## Calculated maximum atomic spin moment and volume per atom of crystals that contain carbon

For 18 crystals that contain carbon, the following table gives the maximum atomic spin moment and volume per atom as calculated with PBE in VASP. The mean atomic mass in the table is not a result of the calculations but follows from the formula.

| crystal | structure | max. spin moment of an atom (μB) | mean atomic mass (u) | volume per atom (Å³) |
|---|---|---|---|---|
| FeBC | P6_3mc | 2.52 | 26 | 8.01 |
| VCoC2 | Pnma | 0.00 | 33 | 8.14 |
| Ti2Mn6C5 | R-3m | 1.54 | 37 | 9.95 |
| ZrCo4C4 | P4_2/nmc | 0.00 | 42 | 8.87 |
| Mg2Fe5GeC2 | P4/mbm | 0.90 | 42 | 10.72 |
| CrMoCN | R3m | 1.58 | 43 | 9.68 |
| Ca3Ni7C2 | P6_3/mmc | 0.00 | 46 | 13.31 |
| MnMoCS | P-6m2 | 2.38 | 49 | 11.92 |
| Zn2Co3Ni3C2 | R-3m | 0.10 | 51 | 10.54 |
| Nb2FeC2 | P4/mbm | 1.93 | 53 | 10.86 |
| CoMo3BC2 | Cmcm | 0.00 | 55 | 10.01 |
| Fe7Co4Mo6C5 | C2/m | 2.22 | 57 | 10.68 |
| Y3Co6NiC2 | P6_3/mmc | 0.00 | 59 | 12.82 |
| Cr3Pd3C | I-42d | 2.51 | 70 | 13.12 |
| Ta4NiC3 | P6_3/mmc | 0.00 | 102 | 12.39 |
| Ta6V3Ni3C2 | Imm2 | 0.00 | 103 | 13.70 |
| Co2Ir2C | P4/mmm | 1.57 | 103 | 11.92 |
| Ni6W6C | Fd-3m | 0.00 | 113 | 12.50 |

We find no clear connection between the volume per atom and the maximum atomic spin moment of these crystals. Although Mg2Fe5GeC2 and Fe7Co4Mo6C5 share almost the same volume per atom (10.72 Å³ and 10.68 Å³), their maximum atomic spin moment is clearly different, 0.90 μB and 2.22 μB. Splitting the table, we find a mean maximum atomic spin moment of 0.02 μB for the 6 crystals that contain nickel and of 1.43 μB for the rest.